**Point defects in crystals that contain sulfur: maximum shift of a host atom and defect formation energy**

This entry records maximum shift of a host atom and defect formation energy for 9 point defects in crystals that contain sulfur. None of the values are measured: each comes from an r2SCAN+D3(BJ) calculation in VASP 6.6.1.

| crystal | crystal structure | defect | max. shift of a host atom (Å) | defect formation energy (eV) |
|---|---|---|---|---|
| WS2 | P6_3/mmc | Ar interstitial, cell of 25 atoms | 0.366 | 3.54 |
| Mo4SeS7 | P3m1 | Mo vacancy (site 4 of 4), cell of 35 atoms | 0.102 | 7.14 |
| TaWSe3S | P3m1 | Se-on-W antisite, cell of 24 atoms | 0.178 | 4.87 |
| Ga4Se3S | P3m1 | Ga vacancy (site 4 of 4), cell of 31 atoms | 0.902 | 2.88 |
| ZrHfSeS3 | P3m1 | S vacancy (site 1 of 3), cell of 23 atoms | 0.080 | 4.73 |
| MoSeS | P-6m2 | S-on-Mo antisite (next to 6 Se), cell of 24 atoms | 0.098 | 5.52 |
| TiSnSe2S2 | P3m1 | Cu interstitial, cell of 25 atoms | 0.202 | −0.11 |
| NbMoSe2S2 | P3m1 | S-on-Mo antisite, cell of 24 atoms | 0.124 | 5.86 |
| Mo2SeS3 | P-3m1 | Se interstitial, cell of 37 atoms | 1.638 | 2.16 |

Taken across the table, the crystals with the higher defect formation energy mostly show the smaller maximum shift of a host atom. Compare the S-on-Mo antisite in NbMoSe2S2 and the S vacancy in ZrHfSeS3. Although the S-on-Mo antisite in NbMoSe2S2 has the higher defect formation energy (5.86 eV, with 4.73 eV for the S vacancy in ZrHfSeS3), its maximum shift of a host atom is larger, at 0.124 Å against 0.080 Å. A further case: the Ga vacancy in Ga4Se3S has a higher defect formation energy than the Cu interstitial in TiSnSe2S2 (2.88 eV as opposed to −0.11 eV), and yet the maximum shift of a host atom of the Ga vacancy in Ga4Se3S, 0.902 Å, is larger than that of the Cu interstitial in TiSnSe2S2, 0.202 Å. For maximum shift of a host atom, the extremes are the Se interstitial in Mo2SeS3 at 1.638 Å and the S vacancy in ZrHfSeS3 at 0.080 Å, the former being the largest and the latter the smallest in the set. Defect energies are given for neutral defects, with atoms exchanged with the pure elements.